In this experiment 15 crystals of two elements were calculated with MACE-MPA-0 in MACE, and their volume per atom and density are set out below. Unlike the other quantities, the mean atomic mass requires no calculation beyond the formula.

| crystal | volume per atom (Å³) | mean atomic mass (u) | density (g/cm³) |
|---|---|---|---|
| CaCl2 (rutile) | 29.3 | 36.99 | 2.10 |
| TmSb (rock salt) | 28.9 | 145.34 | 8.34 |
| GeSn (Pm) | 28.8 | 95.67 | 5.51 |
| GaIn3 (I4/mmm) | 25.1 | 103.55 | 6.84 |
| ZnSe (P6_3mc) | 23.8 | 72.18 | 5.04 |
| Si4Sn (R3m) | 23.3 | 46.21 | 3.30 |
| MnSn2 (Fddd) | 20.3 | 97.45 | 7.96 |
| NbMo3 (P4/mmm) | 16.3 | 95.19 | 9.69 |
| CoIr2 (CdI2 type) | 13.6 | 147.79 | 18.10 |
| MoSi2 (Fddd) | 13.5 | 50.71 | 6.24 |
| NiGe (P2_13) | 13.0 | 65.66 | 8.40 |
| Fe2As (P4/nmm) | 13.0 | 62.20 | 7.96 |
| Ga2O3 (C2/m) | 10.9 | 37.49 | 5.70 |
| TiO2 (P4_2nm) | 10.7 | 26.62 | 4.12 |
| B4C (Cm) | 7.3 | 11.05 | 2.51 |

The mean atomic mass and the density broadly go together: crystals whose mean atomic mass is higher mostly have a higher density. A departure from this is found for GeSn and Fe2As. Although the mean atomic mass of GeSn is higher (95.67 u versus 62.20 u), its density is lower (5.51 g/cm³ versus 7.96 g/cm³). Because the atoms of GeSn take up more room than those of Fe2As, at 28.8 Å³ compared with 13.0 Å³, GeSn is the less dense of the two in spite of its heavier atoms.